Table of mean nearest-neighbour distance, Fermi velocity and density for 9 crystals that contain indium. The calculations were done in Quantum ESPRESSO with PBE. The mean atomic mass doesn't depend on the calculations at all. It follows from the formula.

```
crystal            mean nearest-neighbour distance (Å)  mean Fermi velocity (×10⁵ m/s)  mean atomic mass (u)  density (g/cm³)
Al3In (Cmmm)                                     2.983                           11.49                    49              4.2
In2F (CdI2 type)                                 2.703                            9.67                    83              6.3
InAu2Sb (P-6m2)                                  2.852                            9.38                   158             11.1
InCu2Ag (F-43m)                                  2.748                           12.54                    87              9.1
In2CuSn (P4/mmm)                                 2.954                            8.03                   103              7.7
ScInAg2 (Heusler)                                2.946                            6.09                    94              7.9
InCu2Sb (P-6m2)                                  2.625                            9.71                    91              7.8
GaInBiP (P3m1)                                   2.625                            3.71                   106              6.0
LuInAu2 (Heusler)                                2.994                            9.08                   171             13.7
```

The Fermi velocity of InCu2Ag is highest in the table at 12.54 ×10⁵ m/s, while that of GaInBiP is lowest at 3.71 ×10⁵ m/s. On the whole, crystals with a higher Fermi velocity have a lower mean atomic mass, though not every pair follows this. Compare InAu2Sb with ScInAg2: Fermi velocity is 9.38 ×10⁵ m/s and 6.09 ×10⁵ m/s, mean atomic mass is 158 u and 94 u. So InAu2Sb has the higher Fermi velocity but the higher mean atomic mass. Likewise for LuInAu2 and GaInBiP: with 9.08 ×10⁵ m/s against 3.71 ×10⁵ m/s, LuInAu2 has the higher Fermi velocity, yet LuInAu2 is the one whose mean atomic mass is higher (171 u vs. 106 u).